# Comparing minimum direct gap, effective electron mass and effective hole mass across crystals that contain oxygen

Below are 14 crystals that contain oxygen. Their minimum direct gap, effective electron mass and effective hole mass come from calculations with TPSS in VASP 6.6.1.

| crystal | structure | minimum direct gap (eV) | electron mass (mₑ) | hole mass (mₑ) |
|---|---|---|---|---|
| ZnGeO3 | R3c | 1.54 | 0.21 | 2.59 |
| Cs2SrV4O12 | P4/mmm | 2.62 | 2.47 | 2.81 |
| AlGaO3 | R3m | 2.69 | 0.31 | 0.76 |
| Cs2BaV4O12 | P4/mmm | 2.74 | 2.60 | 2.95 |
| HfO2 | Pca2_1 | 4.68 | 1.80 | 1.88 |
| Sr2ZrHfO6 | I4/m | 4.02 | 0.66 | 2.31 |
| CaZn3O4 | I-42m | 1.52 | 0.26 | 1.06 |
| LiGaO2 | I4_1/amd | 3.73 | 0.33 | 1.44 |
| SnO2 | rutile | 0.97 | 0.18 | 1.41 |
| AgAu3O2 | R-3m | 1.11 | 0.80 | 0.35 |
| WMoO6 | P4/n | 0.49 | 0.24 | 2.62 |
| Cu2O | Pn-3m | 0.52 | 0.93 | 0.42 |
| ZrGeO4 | Cmmm | 1.42 | 0.35 | 1.70 |
| ScTaGe2O6 | Amm2 | 3.23 | 0.54 | 0.81 |

We see no clear link between the effective hole mass and the minimum direct gap here. The largest effective hole mass belongs to Cs2BaV4O12, with 2.95 mₑ. The smallest effective hole mass belongs to AgAu3O2, with 0.35 mₑ.